Effective electron mass, mean nearest-neighbour distance and effective hole mass of crystals that contain sulfur

This page collects calculated effective electron mass, mean nearest-neighbour distance and effective hole mass for 11 crystals that contain sulfur. The calculations used r2SCAN+rVV10 in the unnamed code.

```json
[
  {"crystal": "MgMnS2", "structure": "P-4m2", "electron mass (mₑ)": 1.369, "mean nearest-neighbour distance (Å)": 2.41, "hole mass (mₑ)": 1.62},
  {"crystal": "PtSnS4", "structure": "P2/m", "electron mass (mₑ)": 0.510, "mean nearest-neighbour distance (Å)": 2.42, "hole mass (mₑ)": 0.88},
  {"crystal": "SiS2", "structure": "CdI2 type", "electron mass (mₑ)": 0.381, "mean nearest-neighbour distance (Å)": 2.31, "hole mass (mₑ)": 0.49},
  {"crystal": "Cd4HgS5", "structure": "Imm2", "electron mass (mₑ)": 0.123, "mean nearest-neighbour distance (Å)": 2.53, "hole mass (mₑ)": 0.30},
  {"crystal": "Pb2SeS", "structure": "P4/nmm", "electron mass (mₑ)": 0.154, "mean nearest-neighbour distance (Å)": 2.98, "hole mass (mₑ)": 0.13},
  {"crystal": "Pb2SO", "structure": "Pmc2_1", "electron mass (mₑ)": 0.364, "mean nearest-neighbour distance (Å)": 2.45, "hole mass (mₑ)": 0.67},
  {"crystal": "Cd5TeSe3S", "structure": "Imm2", "electron mass (mₑ)": 0.097, "mean nearest-neighbour distance (Å)": 2.64, "hole mass (mₑ)": 0.26},
  {"crystal": "Ge7SnS8", "structure": "Cm", "electron mass (mₑ)": 0.287, "mean nearest-neighbour distance (Å)": 2.43, "hole mass (mₑ)": 1.15},
  {"crystal": "Sc2GeS4", "structure": "R3m", "electron mass (mₑ)": 0.745, "mean nearest-neighbour distance (Å)": 2.50, "hole mass (mₑ)": 1.15},
  {"crystal": "Cu2GeTeS2", "structure": "Imm2", "electron mass (mₑ)": 0.253, "mean nearest-neighbour distance (Å)": 2.31, "hole mass (mₑ)": 0.24},
  {"crystal": "Mo4Te3S5", "structure": "Cm", "electron mass (mₑ)": 0.717, "mean nearest-neighbour distance (Å)": 2.48, "hole mass (mₑ)": 1.11}
]
```

The effective electron mass tends to follow the effective hole mass. Higher values of one mostly come with higher values of the other. An example against the trend: Ge7SnS8 has an effective hole mass of 1.15 mₑ, PtSnS4 one of 0.88 mₑ. The effective electron mass of Ge7SnS8 is 0.287 mₑ, which is smaller than 0.510 mₑ for PtSnS4. The tendency also fails for Cd4HgS5 and Cu2GeTeS2. Cd4HgS5 has a larger effective hole mass than Cu2GeTeS2 (0.30 mₑ vs. 0.24 mₑ). Its effective electron mass, however, is smaller than that of Cu2GeTeS2 (0.123 mₑ vs. 0.253 mₑ). Of all entries, MgMnS2 has the largest effective electron mass, 1.369 mₑ. Cd5TeSe3S has the smallest one, 0.097 mₑ.